We calculated the band gaps for 15 crystals of space group R-3, using PBEsol in FLEUR, and collected the results in the table that follows. The starting point is a set of structures relaxed with r2SCAN, a different method from the one behind these results. Unlike the other columns, the mean atomic mass follows from the formula alone.

| crystal | mean atomic mass (u) | band gap (eV) |
|---|---|---|
| Zr3Hf3AlPb | 130.4 | 0.0 |
| Zr3Hf3AlSn | 119.4 | 0.0 |
| Zr3Hf3AlGe | 113.6 | 0.0 |
| Ni5AuSn6 | 100.2 | 0.0 |
| Y3Pd4 | 98.9 | 0.0 |
| LuInO3 | 67.6 | 2.6 |
| BaMo6S8 | 64.6 | 0.0 |
| CaPbO3 | 59.1 | 1.6 |
| Lu4Ti3O12 | 54.5 | 2.7 |
| La2AlInO6 | 51.6 | 4.1 |
| HfZnF6 | 44.7 | 6.1 |
| ZnGeO3 | 37.2 | 2.5 |
| Li3SbS3 | 34.1 | 2.0 |
| CaGeO3 | 32.1 | 4.0 |
| SiGe3O8 | 31.2 | 1.8 |

Of the crystals here, 3 contain zirconium. Their mean band gap is 0.0 eV, against 2.3 eV for the others. On the whole, the larger the band gap, the lower the mean atomic mass, as a rule rather than without fail. An exception is La2AlInO6: its band gap is larger than that of SiGe3O8 (4.1 eV against 1.8 eV), yet its mean atomic mass is higher (51.6 u against 31.2 u).